Iron-doped crystals: calculated distance to the site's neighbours and maximum atomic spin moment

The following values of distance to the site's neighbours and maximum atomic spin moment were obtained from PBEsol calculations in GPAW 26.7.0 for 9 iron-doped crystals.

```
crystal  crystal structure                             defect  mean distance to neighbours (Å)  max. spin moment of an atom (μB)
MoS2                     –  Fe-doped, sheet, cell of 36 atoms                           2.2735                              1.14
VSiC2                  R3m         Fe-doped, cell of 28 atoms                           1.9386                              1.86
LiPd2Sn            Heusler         Fe-doped, cell of 32 atoms                           2.6695                              2.00
NbCo4W               F-43m         Fe-doped, cell of 24 atoms                           2.7432                              2.46
GaSe                     –  Fe-doped, sheet, cell of 36 atoms                           2.3489                              2.56
Cr2CdS4             spinel         Fe-doped, cell of 28 atoms                           2.3061                              3.06
AlN            zinc blende         Fe-doped, cell of 54 atoms                           1.9534                              3.58
RbMnF3    cubic perovskite         Fe-doped, cell of 40 atoms                           2.0846                              4.38
MnF2              P4_2/mnm         Fe-doped, cell of 24 atoms                           2.0838                              4.42
```

The distance to the site's neighbours and the maximum atomic spin moment show no clear relation in this table. The maximum atomic spin moment is largest for Fe-doped MnF2, at 4.42 μB, and smallest for Fe-doped MoS2, at 1.14 μB.